Minimum direct gaps of crystals of three elements

What follows is a table of minimum direct gaps for 8 crystals of three elements, computed with RPBE in SIESTA 5.4.2. For the crystal structures, a relaxation with another method, PBEsol, was done first. The mean atomic mass is not a result of the calculations. It follows directly from the formula.

<table>
<tr><th>crystal</th><th>structure</th><th>minimum direct gap (eV)</th><th>mean atomic mass (u)</th></tr>
<tr><td>ScPO4</td><td>I4_1/amd</td><td>4.842</td><td>23</td></tr>
<tr><td>ZnSiN2</td><td>R-3m</td><td>3.222</td><td>30</td></tr>
<tr><td>Pb2SeS</td><td>R-3m</td><td>0.432</td><td>131</td></tr>
<tr><td>Y2Ti2O7</td><td>Fd-3m</td><td>2.903</td><td>35</td></tr>
<tr><td>AlGaO3</td><td>R3c</td><td>4.116</td><td>29</td></tr>
<tr><td>Sc5In2N7</td><td>I4/mmm</td><td>0.261</td><td>39</td></tr>
<tr><td>LaNbO4</td><td>P-4m2</td><td>2.049</td><td>49</td></tr>
<tr><td>SrSnO3</td><td>cubic perovskite</td><td>2.044</td><td>51</td></tr>
</table>

The minimum direct gap ranges from 0.261 eV for Sc5In2N7 up to 4.842 eV for ScPO4. There is a tendency for a larger minimum direct gap to go with a lower mean atomic mass. It is a tendency, not a strict rule.

The tendency does not hold for SrSnO3 and Sc5In2N7. Although SrSnO3 has a larger minimum direct gap (2.044 eV against 0.261 eV), its mean atomic mass (51 u) is higher than that of Sc5In2N7 (39 u). The 5 crystals that contain oxygen have a mean minimum direct gap of 3.191 eV, the others one of 1.305 eV.